The following table gives the formation energies for 8 crystals that contain tin. These values come from PBEsol calculations carried out in VASP 6.6.1. Unlike the other columns, the mean atomic mass is derived from the formula rather than calculated.

| crystal | mean atomic mass (u) | formation energy (eV/atom) |
|---|---|---|
| HfW2SnTe8 (C2/m) | 140 | −0.14 |
| Li2Sn5 (P4/mbm) | 87 | −0.25 |
| Si5Sn2C3 (Imm2) | 41 | 0.73 |
| Sn2Pb4Te3Se3 (Cm) | 140 | −0.41 |
| CdCu2SnSe3S (Cm) | 78 | −0.36 |
| CdSn3Se4 (R-3m) | 98 | −0.45 |
| SnAs2Se4 (I-4m2) | 83 | −0.10 |
| Si8GeSn3 (P1) | 54 | 0.08 |

Of the crystals in the table, Si5Sn2C3 has the highest formation energy (0.73 eV/atom) and CdSn3Se4 the lowest formation energy (−0.45 eV/atom). Crystals with a higher formation energy tend to have a lower mean atomic mass. HfW2SnTe8 departs from this trend. Its formation energy is higher than that of CdCu2SnSe3S (−0.14 eV/atom against −0.36 eV/atom), yet its mean atomic mass is higher (140 u against 78 u). Calculations of this kind do not show whether all of these crystals can be made, and some exist only on paper.